The table below lists the density of states near the Fermi level, change in volume per atom and distance to the site's neighbours of 10 point defects in crystals that contain molybdenum, as calculated with r2SCAN in VASP.

| crystal | crystal structure | defect | DOS within 0.4 eV of the Fermi level (states/eV per atom) | change in volume (%) | mean distance to neighbours (Å) |
|---|---|---|---|---|---|
| Zr2Mo2SiC3 | P6_3mc | 25% Al | 0.348 | 0.8 | 2.90 |
| OsMo3 | Pm-3n | Pt-doped, cell of 32 atoms | 0.940 | 0.2 | 2.81 |
| NbMo | CsCl type | 25% Hf | 0.963 | 1.6 | 2.80 |
| GaMo3 | Pm-3n | 12.5% Zn | 0.414 | 0.0 | 2.76 |
| ZrMo2 | cubic Laves | 25% Nb | 0.735 | 2.4 | 2.73 |
| WMo2 | CdI2 type | 16.7% Cr | 0.547 | −1.6 | 2.70 |
| Mo3B2 | P4/mbm | Nb-doped, cell of 30 atoms | 0.488 | 0.6 | 2.64 |
| Nb2MoCN2 | P-6m2 | Ru-doped, cell of 24 atoms | 0.367 | 0.5 | 2.29 |
| TaMoCN | P3m1 | 12.5% B | 0.328 | 0.6 | 2.24 |
| TiMoN | I-4m2 | 25% C, +0.8% biaxial strain in the (001) plane | 0.568 | 1.8 | 2.11 |

The change in volume per atom ranges from −1.6 % for WMo2 with 16.7% Cr to 2.4 % for ZrMo2 with 25% Nb. For these crystals, knowing the change in volume per atom tells us little about the density of states near the Fermi level.